## Band gap and effective electron mass for a set of crystals that contain tin

The values in the table below are the band gap and effective electron mass of 12 crystals that contain tin, calculated with PBEsol+U using SIESTA. The crystal structures themselves had been relaxed beforehand with r2SCAN. The mean atomic mass is listed only for reference, since it follows from the formula rather than from the calculations.

```json
[
  {"crystal": "ZnCdSn4O10 (Amm2)", "mean atomic mass (u)": 50.79, "band gap (eV)": 0.7, "electron mass (mₑ)": 0.19},
  {"crystal": "BaSn2PbO6 (P4/mmm)", "mean atomic mass (u)": 67.79, "band gap (eV)": 0.8, "electron mass (mₑ)": 0.20},
  {"crystal": "BaSn2PbO6 (Amm2)", "mean atomic mass (u)": 67.79, "band gap (eV)": 0.9, "electron mass (mₑ)": 0.29},
  {"crystal": "ZnCuSn4O10 (Amm2)", "mean atomic mass (u)": 47.73, "band gap (eV)": 1.1, "electron mass (mₑ)": 0.23},
  {"crystal": "MgZnSn4O10 (Amm2)", "mean atomic mass (u)": 45.28, "band gap (eV)": 1.4, "electron mass (mₑ)": 0.24},
  {"crystal": "GeSnO4 (F-43m)", "mean atomic mass (u)": 42.56, "band gap (eV)": 1.8, "electron mass (mₑ)": 0.28},
  {"crystal": "Ba3HfSn2O9 (Cmmm)", "mean atomic mass (u)": 64.79, "band gap (eV)": 1.9, "electron mass (mₑ)": 0.28},
  {"crystal": "TiSi2Ge4SnO16 (Pmm2)", "mean atomic mass (u)": 32.05, "band gap (eV)": 2.0, "electron mass (mₑ)": 0.45},
  {"crystal": "HfTiSn2O6 (Amm2)", "mean atomic mass (u)": 55.98, "band gap (eV)": 2.0, "electron mass (mₑ)": 0.36},
  {"crystal": "Ti2SnPb3O9 (P4/mmm)", "mean atomic mass (u)": 65.34, "band gap (eV)": 2.1, "electron mass (mₑ)": 0.77},
  {"crystal": "Ba3Ti2SnO9 (P4/mmm)", "mean atomic mass (u)": 51.36, "band gap (eV)": 2.1, "electron mass (mₑ)": 0.50},
  {"crystal": "Hf2GeSnO8 (Cm)", "mean atomic mass (u)": 56.36, "band gap (eV)": 2.4, "electron mass (mₑ)": 0.45}
]
```

Hf2GeSnO8 comes out with the largest band gap in the table (2.4 eV), and ZnCdSn4O10 with the smallest band gap (0.7 eV). The band gap follows the effective electron mass fairly well, in the sense that crystals whose effective electron mass is larger mostly have a larger band gap too. Not every pair fits, though. BaSn2PbO6 (Amm2) has an effective electron mass of 0.29 mₑ and MgZnSn4O10 one of 0.24 mₑ, so BaSn2PbO6 (Amm2) is the one with the larger effective electron mass, and still its band gap of 0.9 eV is smaller than the 1.4 eV of MgZnSn4O10. If you separate out the 3 crystals that contain zinc, their mean band gap is 1.1 eV, against 1.8 eV for the remaining ones.